The table holds 10 crystals of two elements. It lists their minimum direct gaps. VASP was used to compute these with DD-PBE0. The crystal structures were relaxed beforehand with r2SCAN. The mean atomic mass is not a calculated result. It follows from the formula.

| crystal | structure | minimum direct gap (eV) | mean atomic mass (u) |
|---|---|---|---|
| SiO2 | P2_1 | 10.301 | 20.0 |
| NaN3 | C2/m | 7.895 | 16.3 |
| TiO2 | I4_1/amd | 3.927 | 26.6 |
| SrH2 | Pnma | 5.541 | 29.9 |
| MgO | P4_2/mnm | 6.711 | 20.2 |
| SnO2 | I4_1/amd | 4.415 | 50.2 |
| ZnO | P4_2/mnm | 2.550 | 40.7 |
| BP | wurtzite | 3.457 | 20.9 |
| ZnS | zinc blende | 3.393 | 48.7 |
| BP | zinc blende | 4.120 | 20.9 |

The minimum direct gap mostly falls as the mean atomic mass grows. A few crystals may break this pattern. Compare SnO2 with BP (wurtzite). The mean atomic mass is higher for SnO2, at 50.2 u against 20.9 u. The minimum direct gap of SnO2, 4.415 eV, is nevertheless larger than that of BP (wurtzite), 3.457 eV.